For 6 crystals that contain copper, the density of states near the Fermi level and Fermi velocity were computed at the r2SCAN+D3(BJ) level with GPAW 26.7.0. The table gives the results. The crystal structures had been relaxed with PBE+D3(BJ) before these calculations. Mean atomic masses are taken from the formulas and do not depend on the calculations.

```
crystal,structure,DOS within 0.2 eV of the Fermi level (states/eV per atom),mean atomic mass (u),mean Fermi velocity (×10⁵ m/s)
CuHgBr2,P-4m2,0.6,106,2.48
CuCl2,R-3m,1.1,45,1.40
AlCuAsBr,R3m,0.4,61,6.31
CuTe,Pmmn,0.3,96,7.06
CuCl2,fluorite,1.5,45,1.80
AlCuAsI,R3m,0.3,73,7.54
```

As the Fermi velocity grows, the density of states near the Fermi level tends to fall, though not in every case. Compare CuCl2 (fluorite) and CuCl2 (R-3m): the Fermi velocity is 1.80 ×10⁵ m/s for CuCl2 (fluorite) and 1.40 ×10⁵ m/s for CuCl2 (R-3m), while the density of states near the Fermi level is 1.5 states/eV per atom and 1.1 states/eV per atom. Against the tendency, the density of states near the Fermi level of CuCl2 (fluorite) is higher. No crystal in the table exceeds the Fermi velocity of AlCuAsI, and none falls below that of CuCl2 (R-3m).